Computed electron affinity, ionisation energy, surface energy and band gap across films with (11-20) faces that contain phosphorus

The table below lists the electron affinity, ionisation energy, surface energy and band gap of 8 films with (11-20) faces that contain phosphorus, all calculated with PBEsol in ABINIT 10.8.3.

```
crystal            crystal structure    film  electron affinity (eV)  ionisation energy (eV)  surface energy (J/m²)  band gap (eV)
Al2GaP3(11-20)                  P3m1   3.9 Å                    3.86                    5.89                   0.78           2.03
AlP(11-20)                  wurtzite   7.7 Å                    4.08                    5.88                   0.90           1.80
GaP(11-20)                  wurtzite   3.8 Å                    3.90                    5.81                   0.67           1.91
Al2AsP(11-20)                    R3m   9.9 Å                    4.73                    5.50                   0.89           0.77
AlGa2In2P5(11-20)                R3m   7.9 Å                    4.17                    5.39                   0.74           1.23
GaInP2(11-20)                    R3m   8.0 Å                    4.07                    5.32                   0.70           1.25
Li4PCl(11-20)                   R-3m  10.5 Å                    2.85                    4.06                   0.42           1.21
K4HgP2(11-20)                   R-3m  11.2 Å                    2.07                    2.72                   0.30           0.65
```

- Al2GaP3(11-20) tops the list for band gap with 2.03 eV, while K4HgP2(11-20) comes last with 0.65 eV.
- By and large, the larger the band gap, the higher the ionisation energy.
- Not every pair fits. With a band gap of 1.25 eV, GaInP2(11-20) is ahead of Al2AsP(11-20) at 0.77 eV, but its ionisation energy of 5.32 eV is lower than the 5.50 eV of Al2AsP(11-20).
- The 4 crystals that contain gallium have a mean band gap of 1.60 eV, the others one of 1.11 eV.
- Take AlGa2In2P5(11-20) and Li4PCl(11-20). Their band gaps almost coincide at 1.23 eV and 1.21 eV, but their ionisation energies, 5.39 eV and 4.06 eV, are clearly apart.